Each of the 14 crystals that contain aluminium in the table was calculated with PBE in GPAW, and the columns give the Young's modulus, mean nearest-neighbour distance and minimum direct gap that came out.

| crystal | structure | Young's modulus (GPa) | mean nearest-neighbour distance (Å) | minimum direct gap (eV) |
|---|---|---|---|---|
| YAlO3 | cubic perovskite | 339.6 | 2.0131 | 3.444 |
| ZnAl4CdO8 | F-43m | 207.4 | 1.9607 | 3.098 |
| AlP | wurtzite | 114.9 | 2.3840 | 2.343 |
| Al2AsP | R3m | 108.4 | 2.4121 | 2.095 |
| ScAlAs2 | P3m1 | 41.2 | 2.5255 | 1.653 |
| Al4AsP3 | P-4m2 | 113.2 | 2.4030 | 1.528 |
| AlInS3 | R3c | 95.3 | 2.4449 | 1.508 |
| Al4As3P | Pmm2 | 104.1 | 2.4382 | 1.451 |
| AlIn3P4 | P-43m | 89.0 | 2.4699 | 1.075 |
| AlInS3 | P6_3/mmc | 84.5 | 2.4425 | 1.005 |
| Al4Sb3As | P-43m | 78.5 | 2.5913 | 0.877 |
| Al3BiSb2 | I-4m2 | 67.8 | 2.7137 | 0.681 |
| AlIn2As2P | I-4m2 | 81.3 | 2.5400 | 0.473 |
| InAlSb2 | P-4m2 | 61.3 | 2.7434 | 0.332 |

Crystals with a larger mean nearest-neighbour distance tend to have a lower Young's modulus, though this is not a strict rule. Compare Al4Sb3As with ScAlAs2. Although Al4Sb3As has a larger mean nearest-neighbour distance (2.5913 Å versus 2.5255 Å), its Young's modulus is higher (78.5 GPa versus 41.2 GPa). YAlO3 has the highest Young's modulus in the table, at 339.6 GPa, and ScAlAs2 has the lowest Young's modulus, at 41.2 GPa.